### Crystals that contain cadmium: effective hole masses

The table below lists the effective hole masses of 10 crystals that contain cadmium, calculated with r2SCAN+D4 in VASP 6.6.1. All calculations used structures previously relaxed at the r2SCAN level. Unlike the other columns, the mean atomic mass came directly from the composition.

```
crystal	structure	mean atomic mass (u)	hole mass (mₑ)
Zn5Cd3S8	P3m1	58	0.64
MgCd2HgS4	I-42m	72	0.51
ZnCd3S4	Cm	66	0.43
Zn2Cd9HgS12	Cm	72	0.40
Mg5Cd6HgTe6S6	P31m	81	0.37
ZnCd9Hg2S12	Cm	78	0.36
Cd3HgS4	Cm	83	0.32
ZnCd3Se4	P2_1	90	0.28
Cd5Te3Se2	Cm	110	0.22
Al2GaCd3As3Se3	Cm	77	0.22
```

Of the entries, 7 contain sulfur. Their mean effective hole mass was 0.43 mₑ, against 0.24 mₑ for the others. A larger effective hole mass mostly went together with a lower mean atomic mass. Against the tendency, Cd3HgS4 shows a larger effective hole mass than Al2GaCd3As3Se3 (0.32 mₑ vs. 0.22 mₑ), while its mean atomic mass is higher (83 u vs. 77 u).